**Worked example: substitution energy, change in volume per atom and distance to the site's neighbours of point defects in crystals that contain tungsten**

Consider 11 point defects in crystals that contain tungsten. For each of them, substitution energy, change in volume per atom and distance to the site's neighbours were calculated with PET-OMat-S+D3(BJ), using UPET, and the results are collected in the table.

| crystal | crystal structure | defect | substitution energy (eV) | change in volume (%) | mean distance to neighbours (Å) |
|---|---|---|---|---|---|
| WS2 | R3m | Cr-doped, cell of 48 atoms | 0.498 | -0.7 | 2.3167 |
| WMoSeS3 | P3m1 | Re-doped, cell of 24 atoms | 1.297 | 0.1 | 2.3946 |
| W2Mo2TeS7 | P3m1 | P-doped, cell of 36 atoms | 1.533 | -0.4 | 2.4445 |
| W2SeS3 | P3m1 | Cl-doped, cell of 24 atoms | 0.182 | -0.6 | 2.4740 |
| WMo3Se3S5 | Pm | Cl-doped, cell of 24 atoms | 0.032 | -0.3 | 2.4812 |
| WMoSe4 | P-6m2 | Re-doped, cell of 24 atoms | 1.277 | -0.1 | 2.5193 |
| WSe2 | P6_3/mmc | Li-doped, cell of 54 atoms | 1.806 | -0.1 | 2.5589 |
| W2Se3S | P3m1 | Te-doped, cell of 24 atoms | 1.313 | 3.3 | 2.7057 |
| WMoSe3S | P3m1 | I-doped, cell of 24 atoms | 1.330 | 1.9 | 2.7540 |
| W3MoSe3S5 | Cm | Bi-doped, cell of 24 atoms | 1.843 | 2.3 | 2.8418 |
| W2TeSe3 | P3m1 | Bi-doped, cell of 24 atoms | 1.082 | 0.4 | 2.8721 |

If the rows are compared pairwise, the one with the larger change in volume per atom usually also has the larger distance to the site's neighbours. Against the tendency, Re-doped WMoSeS3 combines a larger change in volume per atom than Cl-doped WMo3Se3S5 (0.1 % against -0.3 %) with a distance to the site's neighbours that is smaller (2.3946 Å against 2.4812 Å). We treat the defects as neutral and take their energies for exchange of atoms with the pure elements.